### Computed mean nearest-neighbour distance and density for a set of crystals of three elements

For 14 crystals of three elements, the mean nearest-neighbour distance and density are given in the following table. The values were obtained from calculations with MACE-MPA-0 in MACE 0.3.16. It should be kept in mind that the mean atomic mass follows from the formula and is not a result of the calculations.

| crystal | structure | mean atomic mass (u) | mean nearest-neighbour distance (Å) | density (g/cm³) |
|---|---|---|---|---|
| NbSbO4 | Cmmm | 46.4 | 2.07 | 5.5 |
| LaIr3Ge2 | P6/mmm | 143.5 | 2.66 | 13.3 |
| CoSb2O6 | P4_2/mnm | 44.3 | 2.02 | 6.3 |
| Sc2GaN3 | P-6m2 | 33.6 | 2.10 | 4.4 |
| ZrNb2N3 | Immm | 53.2 | 2.22 | 7.7 |
| Cu2Ag3Pt2 | I4/mmm | 120.1 | 2.69 | 12.8 |
| Mg2TeS | R-3m | 52.1 | 2.76 | 3.9 |
| LiTaO3 | R32 | 47.2 | 1.96 | 6.3 |
| LaVO3 | R-3c | 47.6 | 2.11 | 6.3 |
| Co3Cu4Pt | P3m1 | 78.3 | 2.53 | 10.6 |
| YInO3 | P3m1 | 50.3 | 2.24 | 6.2 |
| AlB5N6 | P3m1 | 13.8 | 1.56 | 3.4 |
| MgCrF4 | Cmmm | 25.4 | 2.01 | 3.4 |
| EuGa3Pt | I4mm | 111.2 | 2.66 | 9.1 |

The smallest mean nearest-neighbour distance in this set, 1.56 Å, belongs to AlB5N6, and the largest mean nearest-neighbour distance, 2.76 Å, belongs to Mg2TeS. It can be seen that mean nearest-neighbour distance and mean atomic mass mostly rise together: the crystals with a larger mean nearest-neighbour distance usually have a higher mean atomic mass. The trend does not hold everywhere. Compared with LiTaO3, Sc2GaN3 has a larger mean nearest-neighbour distance (2.10 Å against 1.96 Å), but its mean atomic mass is lower (33.6 u against 47.2 u).